Calculated maximum gap near the Fermi level, distance to the site's neighbours and change in volume per atom of antimony-doped crystals that contain germanium

Here we compare 9 antimony-doped crystals that contain germanium in terms of their maximum gap near the Fermi level, distance to the site's neighbours and change in volume per atom. The values were computed with GFN1-xTB, using tblite 0.8.0.

| crystal | crystal structure | defect | max. gap near the Fermi level (eV) | mean distance to neighbours (Å) | change in volume (%) |
|---|---|---|---|---|---|
| Si5Ge6Sn | C2 | Sb-doped, cell of 48 atoms | 0.307 | 2.6691 | 0.0 |
| Si3Ge2 | R-3m | Sb-doped, cell of 30 atoms | 0.322 | 2.6669 | 0.7 |
| Si7Ge8Sn | Cm | Sb-doped, cell of 32 atoms | 0.269 | 2.6642 | 1.0 |
| SiGe | Cm | Sb-doped, cell of 36 atoms | 0.280 | 2.6521 | 0.4 |
| Si7Ge3 | Cm | Sb-doped, cell of 30 atoms | 0.407 | 2.6380 | 0.3 |
| Si5Ge3 | P-43m | Sb-doped, cell of 64 atoms | 0.321 | 2.6341 | 0.3 |
| SiGe2C3 | Cm | Sb-doped, cell of 36 atoms | 0.563 | 2.3263 | 1.0 |
| Si3GeC4 | P-43m | Sb-doped, cell of 32 atoms | 2.238 | 2.1233 | 0.7 |
| Si4GeC5 | I-4m2 | Sb-doped, cell of 50 atoms | 2.001 | 2.1098 | 0.5 |

The distance to the site's neighbours spans a range from 2.1098 Å for Sb-doped Si4GeC5 to 2.6691 Å for Sb-doped Si5Ge6Sn. Crystals with a larger distance to the site's neighbours mostly show a smaller maximum gap near the Fermi level, even if a few do not follow this pattern. One exception is Sb-doped Si5Ge6Sn: its distance to the site's neighbours of 2.6691 Å is larger than that of Sb-doped Si7Ge8Sn (2.6642 Å), but its maximum gap near the Fermi level, 0.307 eV, is larger than the 0.269 eV of Sb-doped Si7Ge8Sn. Another case is Sb-doped Si3Ge2 compared with Sb-doped SiGe. Although Sb-doped Si3Ge2 has a larger distance to the site's neighbours (2.6669 Å versus 2.6521 Å), its maximum gap near the Fermi level (0.322 eV) is larger than that of Sb-doped SiGe (0.280 eV). A useful split is between the 3 crystals that contain carbon and the others. The mean distance to the site's neighbours is 2.1865 Å for the former and 2.6541 Å for the latter.